Calculated minimum direct gap and ionisation energy of films with (110) faces

Using VASP and LAK, we obtained the minimum direct gap and ionisation energy of 15 films with (110) faces, listed in the table that follows. All structures were taken from an earlier relaxation with PBEsol.

| crystal | crystal structure | film | minimum direct gap (eV) | ionisation energy (eV) |
|---|---|---|---|---|
| AlSb(110) | zinc blende | 10.9 Å | 1.574 | 5.01 |
| ScInN2(110) | P4/mmm | 11.4 Å | 1.313 | 3.89 |
| PbSe(110) | – | 9 Å, Pb at the surface | 1.536 | 4.91 |
| SiGe(110) | zinc blende | 15.7 Å, H-capped | 1.474 | 4.70 |
| AlB2N3(110) | – | 8 Å, Al at the surface | 0.330 | 2.85 |
| Pb3Te2Se(110) | I4/mmm | 12.7 Å | 1.415 | 4.58 |
| NaC(110) | I4_1/acd | 7.1 Å | 3.742 | 5.23 |
| RbCl(110) | CsCl type | 13.7 Å | 5.154 | 5.87 |
| SnSe(110) | – | 8 Å, Se at the surface | 1.028 | 4.59 |
| BP(110) | zinc blende | 8.0 Å | 1.627 | 6.00 |
| SiSn(110) | zinc blende | 10.6 Å, H-capped | 1.616 | 4.75 |
| CaTe(110) | rock salt | 8.9 Å | 2.172 | 4.64 |
| LiI(110) | rock salt | 10.5 Å | 4.094 | 5.95 |
| SiGeO4(110) | C222_1 | 15.0 Å | 5.044 | 8.70 |
| LiH(110) | rock salt | 5.6 Å | 4.099 | 4.79 |

The minimum direct gap is largest for RbCl(110) (5.154 eV) and smallest for AlB2N3(110) (0.330 eV). On the whole, the ionisation energy rises with the minimum direct gap. CaTe(110) and PbSe(110) run against this pattern. CaTe(110) has the larger minimum direct gap (2.172 eV vs. 1.536 eV), and still its ionisation energy, 4.64 eV, is lower than the 4.91 eV found for PbSe(110). Averaged over the 3 crystals that contain selenium, the minimum direct gap is 1.326 eV. For the remaining crystals it is 2.687 eV.